# Crystals that contain tellurium: effective electron mass, effective hole mass and band gap

The following table holds calculated values. It gives the effective electron mass, effective hole mass and band gap for 6 crystals that contain tellurium. The calculations used r2SCAN in the unnamed plane-wave code. The structures used here were not relaxed with the same method. Their relaxation had been done with PBEsol. The mean atomic mass is not a result of the calculations. It follows from the formula of each crystal.

| crystal | structure | electron mass (mₑ) | mean atomic mass (u) | hole mass (mₑ) | band gap (eV) |
|---|---|---|---|---|---|
| WTeO6 | R-3 | 0.60 | 50.9 | 4.5 | 2.3 |
| TeO3 | R-3c | 0.50 | 43.9 | 2.7 | 1.8 |
| ZnCdTe2 | P3m1 | 0.12 | 108.2 | 0.3 | 1.4 |
| ZnCd7Te8 | P3m1 | 0.10 | 117.1 | 0.3 | 1.3 |
| Zn2TeSe | P2 | 0.10 | 84.3 | 0.2 | 1.1 |
| Zn5Te3S2 | R3m | 0.17 | 77.4 | 0.3 | 0.8 |

Crystals with a larger band gap mostly have a larger effective hole mass as well. Compare Zn2TeSe with Zn5Te3S2. The band gap is larger for Zn2TeSe (1.1 eV against 0.8 eV). The effective hole mass is smaller for Zn2TeSe (0.2 mₑ against 0.3 mₑ). This runs against the tendency. The band gap ranges from 0.8 eV for Zn5Te3S2 to 2.3 eV for WTeO6.